Computed shear modulus, longitudinal speed of sound and density: crystals of space group I4/mmm

Below are shear modulus, longitudinal speed of sound and density of 8 crystals of space group I4/mmm, all computed with PET-OMAD-S using UPET.

```
crystal   shear modulus (GPa)  longitudinal speed of sound (km/s)  density (g/cm³)
Hg5Te4Se                   17                                2.73             10.1
Ca                          8                                4.19              1.6
Sc3In2N5                  120                                7.54              6.1
YGaIn2N4                  104                                6.47              7.5
Ta8W                       30                                3.60             17.3
LaRh2Si2                   75                                5.46              7.8
W3Ge4                     130                                5.29             13.4
Ti2NbN3                   146                                8.31              6.6
```

Where the longitudinal speed of sound is higher, the shear modulus is usually higher too. This does not hold for YGaIn2N4 and W3Ge4. Although YGaIn2N4 has the higher longitudinal speed of sound (6.47 km/s against 5.29 km/s), its shear modulus of 104 GPa is lower than the 130 GPa of W3Ge4. The 3 crystals that contain nitrogen have a mean shear modulus of 123 GPa, the others one of 52 GPa. Ti2NbN3 shows the highest shear modulus here (146 GPa), while Ca shows the lowest (8 GPa).